For 13 films with (110) faces that contain tellurium, the table gives the electron affinity, band gap and surface energy as we calculate them with PBEsol, using Quantum ESPRESSO.

```
crystal        crystal structure    film  electron affinity (eV)  band gap (eV)  surface energy (J/m²)
HfGeTe4(110)              Cmc2_1  11.5 Å                     4.2          0.564                  0.628
AlCuTe2(110)               I-42d   8.5 Å                     4.2          0.827                  0.410
CdTe(110)            zinc blende  18.4 Å                     4.1          1.085                  0.271
HgCdTe2(110)              Pmc2_1   8.0 Å                     4.1          0.980                  0.180
GaAgTe2(110)               I-42d  11.1 Å                     4.0          1.236                  0.307
SnPbTe2(110)              P4/mmm   9.6 Å                     3.9          0.235                  0.277
Pb3TeSeS(110)               I4mm   9.3 Å                     3.8          0.655                  0.247
ZnCd2Te3(110)             Cmc2_1   8.8 Å                     3.7          1.730                  0.247
ZnTe(110)            zinc blende  17.3 Å                     3.5          1.576                  0.340
LiAgTe(110)         half-Heusler   4.6 Å                     3.0          1.429                  0.278
SrTe(110)              rock salt  11.7 Å                     2.7          1.313                  0.652
BaTe(110)              rock salt  12.3 Å                     2.7          1.138                  0.569
CaTe(110)              rock salt   4.5 Å                     2.6          2.236                  0.566
```

Of all entries, CaTe(110) shows the largest band gap (2.236 eV) and SnPbTe2(110) the smallest band gap (0.235 eV). In most cases, a larger electron affinity goes with a smaller band gap. ZnCd2Te3(110) and BaTe(110) go against this tendency. The electron affinity of ZnCd2Te3(110) is larger (3.7 eV against 2.7 eV), yet its band gap is larger (1.730 eV against 1.138 eV).